### The elastic constant C11, band gap and transverse speed of sound of crystals that contain strontium compared

The elastic constant C11, band gap and transverse speed of sound of 11 crystals that contain strontium were calculated with PBEsol in VASP 6.6.1, and the results are collected in the following table.

```
crystal           structure  C11 (GPa)  band gap (eV)  transverse speed of sound (km/s)
Cs5Sr2Sb3            I4/mmm      28.34            0.4                             1.433
SrSb                  P-62m      63.30            0.0                             2.050
Sr2PCl                 R-3m      70.54            1.3                             2.459
SrAlSn                P-6m2     103.36            0.0                             2.562
Sr2NiCuP2             P-6m2     166.36            0.0                             3.081
SrRh2Ge2             I4/mmm     195.37            0.0                             2.818
SrZrN2                 R-3m     324.99            0.2                             4.409
SrTiO3               P4/mbm     339.75            1.8                             4.771
SrHf2PbO6             Fm-3m     364.69            3.1                             3.299
SrHfO3     cubic perovskite     375.52            3.7                             3.715
SrWO3      cubic perovskite     423.25            0.0                             3.077
```

Of all the crystals in the table, SrTiO3 has the highest transverse speed of sound, 4.771 km/s, and Cs5Sr2Sb3 the lowest, 1.433 km/s. As a rule, though not without exceptions, a higher elastic constant C11 goes together with a higher transverse speed of sound in this table. A case that runs against it is SrWO3, whose elastic constant C11 of 423.25 GPa exceeds the 324.99 GPa of SrZrN2, while its transverse speed of sound of 3.077 km/s is lower than the value for SrZrN2, 4.409 km/s. For the 4 crystals that contain oxygen, the transverse speed of sound averages 3.716 km/s, whereas the remaining crystals have a mean of 2.687 km/s.